# Table of elastic constant C44, volume per atom and elastic constant C11 for crystals of three elements

Using LAMMPS with EAM, the elastic constant C44, volume per atom and elastic constant C11 were computed for 10 crystals of three elements. The table below summarises the results. The mean atomic mass did not come from the calculations. It was obtained directly from the formula of each crystal.

| crystal | structure | C44 (GPa) | volume per atom (Å³) | C11 (GPa) | mean atomic mass (u) |
|---|---|---|---|---|---|
| FePd2Pt | F-43m | 65 | 13.8 | 152.4 | 115.94 |
| Co2Cu4Pt | R3m | 42 | 12.0 | 229.0 | 81.02 |
| Cu2AgPt | I-4m2 | 70 | 13.6 | 158.3 | 107.51 |
| CoNiCu2 | I-4m2 | 103 | 11.4 | 194.3 | 61.18 |
| CoCu2Ag | R3m | 29 | 13.3 | 182.7 | 73.47 |
| FeCo3Pt4 | P-4m2 | 98 | 12.9 | 305.7 | 126.62 |
| Co3Ni2Pt | I4_1/amd | 100 | 11.4 | 237.1 | 81.54 |
| CoNiCu2 | R-3m | 58 | 11.4 | 260.1 | 61.18 |
| Ag3Au2Pd3 | P4mm | 54 | 16.0 | 173.6 | 129.60 |
| Fe2CoNi | P4mm | 97 | 11.4 | 253.0 | 57.33 |

No crystal in the table exceeded FeCo3Pt4 in elastic constant C11 (305.7 GPa), and none fell below FePd2Pt (152.4 GPa). On the whole, where the elastic constant C11 was higher, the volume per atom was smaller. One exception was FeCo3Pt4, whose elastic constant C11 of 305.7 GPa was higher than the 194.3 GPa of CoNiCu2 (I-4m2), while its volume per atom, 12.9 Å³, was larger than that of CoNiCu2 (I-4m2), 11.4 Å³. For the 7 crystals in the table that contain cobalt, the elastic constant C11 averaged 237.4 GPa. The remaining crystals averaged 161.4 GPa.